### Crystals that contain arsenic and their calculated band gaps

Listed below are the calculated band gaps of 8 crystals that contain arsenic. The calculations were done with HSE06+D3(BJ)-ATM in the unnamed plane-wave code. The crystal structures used here had been relaxed beforehand with PBE. The mean atomic mass in the table is not a result of the calculations. It follows directly from the chemical formula.

```json
[
  {"crystal": "Ta4As3P", "structure": "C2", "mean atomic mass (u)": 122, "band gap (eV)": 0.0},
  {"crystal": "Ba2Cd2BiAsF2", "structure": "P2_1/m", "mean atomic mass (u)": 103, "band gap (eV)": 1.0},
  {"crystal": "Ba2Cd2BiAsF2", "structure": "P4mm", "mean atomic mass (u)": 103, "band gap (eV)": 1.1},
  {"crystal": "BaCdAsF", "structure": "P4/nmm", "mean atomic mass (u)": 86, "band gap (eV)": 1.7},
  {"crystal": "AlIn3As2P2", "structure": "Pmm2", "mean atomic mass (u)": 73, "band gap (eV)": 1.1},
  {"crystal": "AlIn3As2P2", "structure": "Amm2", "mean atomic mass (u)": 73, "band gap (eV)": 1.2},
  {"crystal": "Al2Ga2SbAs2P", "structure": "P2", "mean atomic mass (u)": 62, "band gap (eV)": 1.1},
  {"crystal": "Mg4As2O9", "structure": "P-3c1", "mean atomic mass (u)": 26, "band gap (eV)": 4.9}
]
```

In most cases, a larger band gap goes together with a lower mean atomic mass. BaCdAsF is an exception to this trend: its band gap is larger than that of Al2Ga2SbAs2P (1.7 eV against 1.1 eV), yet its mean atomic mass is higher (86 u against 62 u). The largest band gap in the table belongs to Mg4As2O9, with 4.9 eV, and the smallest band gap to Ta4As3P, with 0.0 eV. The mean band gap is 0.9 eV for the 4 crystals that contain phosphorus and 2.2 eV for all other entries.